## Calculated values of surface energy and band gap for films with (001) faces that contain oxygen

The following table gives calculated values of the surface energy and band gap for 11 films with (001) faces that contain oxygen. All calculations were carried out with PBE in VASP 6.6.1.

```json
[
  {"crystal": "ScAlO3(001)", "crystal structure": "C2/m", "film": "19.2 Å", "surface energy (J/m²)": 0.9, "band gap (eV)": 3.8},
  {"crystal": "Sr2CrO4(001)", "crystal structure": "I4/mmm", "film": "19.1 Å", "surface energy (J/m²)": 0.6, "band gap (eV)": 0.0},
  {"crystal": "NaVO3(001)", "crystal structure": "C2/c", "film": "8.4 Å", "surface energy (J/m²)": 0.4, "band gap (eV)": 2.9},
  {"crystal": "CdO(001)", "crystal structure": "rock salt", "film": "12.0 Å", "surface energy (J/m²)": 0.5, "band gap (eV)": 0.0},
  {"crystal": "PbSeO3(001)", "crystal structure": "P2_1/m", "film": "6.4 Å", "surface energy (J/m²)": 0.1, "band gap (eV)": 3.7},
  {"crystal": "Hf2S3O(001)", "crystal structure": "P2_1", "film": "13.1 Å", "surface energy (J/m²)": 0.6, "band gap (eV)": 1.5},
  {"crystal": "In2WO6(001)", "crystal structure": "P4_2/mnm", "film": "4.8 Å", "surface energy (J/m²)": 1.3, "band gap (eV)": 0.9},
  {"crystal": "Fe2NiO3(001)", "crystal structure": "I4/mmm", "film": "6.5 Å", "surface energy (J/m²)": 0.4, "band gap (eV)": 0.0},
  {"crystal": "RuO2(001)", "crystal structure": "rutile", "film": "4.7 Å", "surface energy (J/m²)": 2.0, "band gap (eV)": 0.0},
  {"crystal": "SrCuO2(001)", "crystal structure": "Cmcm", "film": "6.0 Å", "surface energy (J/m²)": 0.9, "band gap (eV)": 0.0},
  {"crystal": "MgSiO3(001)", "crystal structure": "C2/c", "film": "7.4 Å", "surface energy (J/m²)": 1.4, "band gap (eV)": 2.6}
]
```

Between the band gap and the surface energy, no clear relation could be made out for these crystals.